Calculated with PBEsol in VASP, the density, lattice parameter a and net spin moment per atom of 7 crystals with the hcp structure are set out below.

```
crystal  density (g/cm³)  a (Å)  net moment per atom (μB)
Gd                  8.34  3.562                      7.63
Sm                  7.25  3.666                      6.52
Tb                  9.08  3.469                      5.95
Dy                  8.93  3.511                      4.73
Pr                 10.20  3.106                      2.04
Co                  9.47  2.454                      1.57
Tm                  9.08  3.519                      1.08
```

On the whole, a higher density goes with a smaller lattice parameter a. Pr is an exception: its density is higher than that of Co (10.20 g/cm³ against 9.47 g/cm³), yet its lattice parameter a is larger (3.106 Å against 2.454 Å).